### Oxygen vacancies, calculated outward shift of the neighbours and maximum shift of a host atom

For 8 oxygen vacancies, outward shift of the neighbours and maximum shift of a host atom were calculated with SevenNet-0+D3(BJ) using SevenNet. The results are listed below.

| crystal | crystal structure | defect | mean outward shift of neighbours (Å) | max. shift of a host atom (Å) |
|---|---|---|---|---|
| AlInO3 | P6_3/mmc | O vacancy (3-fold site), cell of 29 atoms | 0.13 | 0.13 |
| Mg2Pd3O8 | P6_3mc | O vacancy (next to 3 Pd), cell of 25 atoms | 0.02 | 0.19 |
| ZnCdSn2O6 | R3 | O vacancy (4-fold site), cell of 39 atoms | -0.01 | 0.26 |
| ZrHfGe2O8 | I-4 | O vacancy (site 1 of 2), cell of 23 atoms | -0.39 | 0.39 |
| Ba3SrTa2O9 | P-3m1 | O vacancy (6-fold site), cell of 29 atoms | 0.01 | 0.43 |
| HfGe2SnO8 | Cmm2 | O vacancy (site 2 of 4), cell of 23 atoms | 0.00 | 0.60 |
| CaCl2O4 | – | O vacancy, sheet, cell of 27 atoms | -0.65 | 0.67 |
| HfSnO4 | Cmmm | O vacancy (next to 2 Hf and 1 Sn), −0.75% biaxial strain in the (001) plane, cell of 23 atoms | -0.10 | 0.68 |

Of all entries, the O vacancy in AlInO3 shows the largest outward shift of the neighbours and the O vacancy in CaCl2O4 the smallest: 0.13 Å against -0.65 Å. Maximum shift of a host atom generally runs against outward shift of the neighbours: crystals whose outward shift of the neighbours is larger mostly have a smaller maximum shift of a host atom. The O vacancy in Ba3SrTa2O9 and the O vacancy in ZnCdSn2O6 run against this tendency. The O vacancy in Ba3SrTa2O9 has the larger outward shift of the neighbours, 0.01 Å against -0.01 Å, yet its maximum shift of a host atom is larger: 0.43 Å against 0.26 Å.